Calculations with MACE-MPA-0, carried out in MACE, provide the substitution energy, change in volume per atom and distance to the site's neighbours of the 8 point defects in crystals that contain hafnium listed below.

```
crystal     crystal structure                                                              defect  substitution energy (eV)  change in volume (%)  mean distance to neighbours (Å)
ZrHf3C2N2                P4mm                                           P-doped, cell of 32 atoms                     1.120                 2.197                           2.4381
ZrHfTiN3                 P3m1                                           O-doped, cell of 24 atoms                    -1.449                 0.340                           2.3441
ZrHfTi2N4                C2/m                                          Mo-doped, cell of 32 atoms                     2.626                 0.274                           2.2382
Hf3CN2                   P2/m                                           H-doped, cell of 24 atoms                     3.017                 0.173                           2.3285
HfCo2             cubic Laves                                          Ni-doped, cell of 24 atoms                    -0.257                 0.052                           2.4605
Hf3TiN4                  C2/m  V-doped, +1.5% biaxial strain in the (010) plane, cell of 32 atoms                     1.637                -0.734                           2.2443
ZrHfTi2Si8                 Cm                                           V-doped, cell of 24 atoms                     1.072                -0.968                           2.6573
SrHfC3N6                   R3                                          Sc-doped, cell of 44 atoms                    -0.025                -4.534                           2.2667
```

No clear relation between change in volume per atom and substitution energy is apparent in this table. The defects are neutral, and their energies refer to atoms exchanged with the pure elements.